**Maximum gap near the Fermi level and distance to the site's neighbours in a set of point defects in crystals that contain scandium**

Calculations with r2SCAN, performed in VASP 6.6.1, provide the maximum gap near the Fermi level and distance to the site's neighbours of the 8 point defects in crystals that contain scandium tabulated below.

| crystal | crystal structure | defect | max. gap near the Fermi level (eV) | mean distance to neighbours (Å) |
|---|---|---|---|---|
| YSc2In2N5 | R3m | 5% Si | 0.30 | 2.4988 |
| Sc3AlN4 | C2/m | 8.33% Ti | 0.58 | 2.1325 |
| Sc2AlIn3N6 | P3m1 | Ti-doped, cell of 36 atoms | 1.15 | 2.1692 |
| Sc2BiSbTe6 | – | Br-doped, sheet, cell of 20 atoms | 1.22 | 2.8500 |
| Sc3InN4 | P2/c | 16.7% Ca | 1.66 | 2.3662 |
| MgScSe2I | I-4m2 | Mn-doped, cell of 25 atoms | 2.01 | 2.4903 |
| Sr3Sc2O6 | I4/mmm | Ba-doped, cell of 33 atoms | 2.76 | 2.7164 |
| Sc2TaNbO8 | P2 | Y-doped, cell of 24 atoms | 4.19 | 2.2462 |

Among the entries, Y-doped Sc2TaNbO8 has the largest maximum gap near the Fermi level, at 4.19 eV, and YSc2In2N5 with 5% Si has the smallest maximum gap near the Fermi level, at 0.30 eV. Comparing the columns for maximum gap near the Fermi level and distance to the site's neighbours reveals no consistent trend.